# On the electron affinity, surface energy and minimum direct gap of films with (010) faces that contain carbon

The table below lists the electron affinity, surface energy and minimum direct gap of 15 films with (010) faces that contain carbon, which I calculated with r2SCAN in VASP.

```
crystal         crystal structure    film  electron affinity (eV)  surface energy (J/m²)  minimum direct gap (eV)
Al4CO4(010)                Cmc2_1   8.6 Å                     4.9                   2.75                     0.86
TiTaAl2C4(010)               C2/m   6.2 Å                     4.8                   2.74                     0.43
Si2GeC5(010)                   Cm   6.0 Å                     4.7                   2.29                     0.74
Si2GeSnC2(010)                 Cm   6.9 Å                     4.5                   1.34                     0.60
Si6GeC(010)                    Cm   3.7 Å                     4.4                   1.02                     0.98
YCN(010)                     C2/m   3.7 Å                     4.1                   0.94                     0.38
LaCO(010)                    C2/m   7.9 Å                     1.5                   0.89                     3.37
CaC2(010)                    C2/c   4.1 Å                     2.3                   0.86                     3.91
MgCd2C3N6(010)               C2/m  10.3 Å                     2.5                   0.61                     2.86
CaCd2C3N6(010)               C2/m  16.0 Å                     2.5                   0.55                     2.96
Na5LiC6(010)                 Imm2   6.1 Å                     0.9                   0.47                     3.94
LiHC2O2(010)                  P-1   4.7 Å                     3.2                   0.33                     3.31
K4HfCS6(010)                 Imm2   5.7 Å                     2.0                   0.28                     2.26
BaCSNCl(010)               P2_1/m   4.6 Å                     2.0                   0.23                     4.68
KCSN(010)                    Pbcm  13.1 Å                     1.6                   0.21                     4.70
```

I find the highest surface energy for Al4CO4(010), at 2.75 J/m², and the lowest for KCSN(010), at 0.21 J/m². If I compare two crystals from the table, the one with the higher surface energy more often than not has the larger electron affinity. Not every pair fits. For LaCO(010) and LiHC2O2(010) the surface energy is 0.89 J/m² and 0.33 J/m², the electron affinity 1.5 eV and 3.2 eV, so LaCO(010) has the smaller electron affinity in spite of its higher surface energy. The 3 crystals that contain sulfur have a mean surface energy of 0.24 J/m², the others one of 1.23 J/m².